Effective hole mass and density in a set of crystals that contain bismuth

For 10 crystals that contain bismuth, the effective hole mass and density were calculated with PBE, using CP2K, and the results are collected in the following table.

| crystal | hole mass (mₑ) | density (g/cm³) |
|---|---|---|
| AlBiO3 (R-3c) | 1.0 | 8.422 |
| GaBiO3 (C2/m) | 0.8 | 7.729 |
| GaInBi2O6 (P-6m2) | 1.3 | 7.673 |
| ScBiSeO2 (Cmcm) | 0.5 | 6.841 |
| VBi2SbO8 (P-1) | 3.0 | 7.634 |
| ScBiSb2Te4Se2 (Pm) | 0.4 | 5.814 |
| Y2ScBiO6 (R3) | 2.5 | 5.987 |
| TaBiO4 (Cmc2_1) | 1.4 | 8.785 |
| ScAl2BiO6 (R3) | 1.6 | 6.215 |
| KHf2BiO6 (Amm2) | 1.8 | 8.195 |

Of the crystals listed, VBi2SbO8 has the largest effective hole mass, 3.0 mₑ, and ScBiSb2Te4Se2 the smallest, 0.4 mₑ. In this table, the density and the effective hole mass show no clear relation. The density of GaBiO3, 7.729 g/cm³, lies close to that of VBi2SbO8, 7.634 g/cm³. The effective hole mass, however, is 0.8 mₑ for GaBiO3 and 3.0 mₑ for VBi2SbO8. Whether all of these crystals can actually be made is not shown by calculations of this kind, and some of them exist only on paper.